# Calculated shear modulus and lattice parameter a of crystals of the Cu3Au type that contain nickel

The table below lists the shear modulus and lattice parameter a of 10 crystals of the Cu3Au type that contain nickel, all calculated with SevenNet-l3i5 in SevenNet.

\begin{tabular}{lrr}
\hline
crystal & shear modulus (GPa) & a (Å) \\
\hline
Ni3Sb & 56.49 & 3.7244 \\
Ni3Sn & 59.21 & 3.7255 \\
ZrNi3 & 60.73 & 3.7468 \\
GaNi3 & 67.57 & 3.5760 \\
MnNi3 & 70.03 & 3.5610 \\
TiNi3 & 73.58 & 3.6064 \\
Ni3Pt & 76.64 & 3.6494 \\
FeNi3 & 85.63 & 3.5379 \\
Ni3Ir & 95.78 & 3.5984 \\
CoNi3 & 103.17 & 3.5136 \\
\hline
\end{tabular}

Broadly speaking, the crystals with a higher shear modulus are those with a smaller lattice parameter a, though the link is a tendency rather than a rule. A case that runs against it is Ni3Pt, whose shear modulus of 76.64 GPa exceeds the 67.57 GPa of GaNi3, while its lattice parameter a of 3.6494 Å is larger than the value for GaNi3, 3.5760 Å. A second exception appears when ZrNi3 is compared with Ni3Sb. ZrNi3 has the higher shear modulus (60.73 GPa against 56.49 GPa), yet its lattice parameter a of 3.7468 Å is larger than the 3.7244 Å found for Ni3Sb. Of all the crystals in the table, CoNi3 has the highest shear modulus, 103.17 GPa, and Ni3Sb the lowest, 56.49 GPa.